Calculated volume per atom and formation energy are given for 10 crystals that contain phosphorus. The calculations used r2SCAN+SOC and were run in the unnamed plane-wave code.

```
crystal      structure  volume per atom (Å³)  formation energy (eV/atom)
Ga4PN3           Pm-3m                 11.42                       0.265
B6SbP2N3          P31m                  9.74                       0.121
AlGa3Bi3P         Pmm2                 28.86                      -0.066
In3SbAsP          P3m1                 29.68                      -0.296
MoP2              C2/m                 14.64                      -0.523
Ti2Pb2P3Cl3      P-6m2                 21.03                      -0.700
Hf2Pb2P3Cl3      P-6m2                 23.08                      -0.704
Ta2P3            P-6m2                 16.91                      -0.718
Zr2Pb2P3Cl3      P-6m2                 22.98                      -0.766
TaNbP2              Cm                 15.85                      -1.064
```

The volume per atom and the formation energy show no consistent trend with respect to each other here. The volume per atom ranges from 9.74 Å³ for B6SbP2N3 to 29.68 Å³ for In3SbAsP. These calculations do not establish whether all of these crystals can be made. Some exist only on paper.